For 12 selenium vacancies, the defect formation energy, outward shift of the neighbours and maximum shift of a host atom given here were obtained from calculations with rev-vdW-DF2, performed in VASP 6.6.1.

| crystal | crystal structure | defect | defect formation energy (eV) | mean outward shift of neighbours (Å) | max. shift of a host atom (Å) |
|---|---|---|---|---|---|
| W3MoTe4Se4 | P3m1 | Se vacancy (site 1 of 4), cell of 35 atoms | 3.354 | -0.135 | 0.148 |
| TaWTe2Se2 | P3m1 | Se vacancy (next to 3 W), cell of 23 atoms | 3.636 | -0.095 | 0.114 |
| TaNbW2Se8 | Pmm2 | Se vacancy (site 4 of 4), cell of 23 atoms | 3.452 | -0.066 | 0.084 |
| PtSnSe4 | P2/m | Se vacancy (next to 1 Pt and 2 Sn), cell of 23 atoms | 1.553 | 0.056 | 0.815 |
| In2TeSe | P3m1 | Se vacancy (site 1 of 2), cell of 31 atoms | 2.444 | -0.259 | 0.259 |
| Mo2TeSe3 | P3m1 | Se vacancy (site 1 of 3), cell of 23 atoms | 3.250 | -0.037 | 0.044 |
| Pt2SnSe6 | P-3m1 | Se vacancy (site 1 of 3), cell of 35 atoms | 1.935 | 0.029 | 0.129 |
| GeSe2 | CdI2 type | Se vacancy, cell of 26 atoms | 0.307 | 0.254 | 0.254 |
| PtTeSe | P3m1 | Se vacancy, cell of 26 atoms | 1.888 | 0.096 | 0.229 |
| NbMoTeSe3 | P3m1 | Se vacancy (site 2 of 3), +0.8% biaxial strain in the (0001) plane, cell of 23 atoms | 2.553 | 0.196 | 0.248 |
| BiSbTe2Se | R3m | Se vacancy (6-fold site), cell of 29 atoms | 2.065 | -0.126 | 0.283 |
| WMo3Te6Se2 | Pmm2 | Se vacancy, cell of 23 atoms | 3.306 | -0.034 | 0.082 |

Crystals with a larger maximum shift of a host atom generally have a lower defect formation energy, although the relation is not strict. A counterexample is provided by the Se vacancy in TaWTe2Se2 and the Se vacancy in Mo2TeSe3. With a maximum shift of a host atom of 0.114 Å, the Se vacancy in TaWTe2Se2 exceeds the 0.044 Å of the Se vacancy in Mo2TeSe3 in this respect, yet its defect formation energy is higher: 3.636 eV, as opposed to 3.250 eV for the Se vacancy in Mo2TeSe3.

All defects considered are neutral, with energies given relative to the pure elements as the source and sink of atoms.